# Calculated density of states near the Fermi level and surface energy for films that contain zinc

Below are calculated values of the density of states near the Fermi level and surface energy for 9 films that contain zinc. The method throughout was PBE, run in Quantum ESPRESSO 7.5.

| crystal | crystal structure | film | DOS within 0.2 eV of the Fermi level (states/eV per atom) | surface energy (J/m²) |
|---|---|---|---|---|
| ZnSiAsP(11-20) | R3m | 9.7 Å | 0.2 | 0.40 |
| BaZn2(001) | Imma | 6.1 Å | 0.8 | 0.55 |
| Li2Zn(11-20) | R3m | 10.0 Å | 0.4 | 0.41 |
| ScZn2(001) | I4_1/amd | 17.7 Å | 0.7 | 0.90 |
| ZnCo(10-10) | P6/mmm | 7.1 Å | 0.9 | 1.29 |
| ZnIn2(101) | I4/mcm | 10.9 Å | 0.5 | 0.47 |
| Ti2ZnPd(110) | P4mm | 9.0 Å | 0.8 | 1.59 |
| SrZnPdSi2(100) | I-4m2 | 8.5 Å | 0.4 | 0.99 |
| MgZn(001) | C2/m | 4.6 Å | 0.5 | 0.76 |

The highest density of states near the Fermi level in the table belongs to ZnCo(10-10) (0.9 states/eV per atom), and the lowest to ZnSiAsP(11-20) (0.2 states/eV per atom). Surface energy and density of states near the Fermi level broadly go together here: a higher surface energy usually comes with a higher density of states near the Fermi level. SrZnPdSi2(100) goes against this: its surface energy is higher than that of BaZn2(001) (0.99 J/m² against 0.55 J/m²), yet its density of states near the Fermi level is lower (0.4 states/eV per atom against 0.8 states/eV per atom).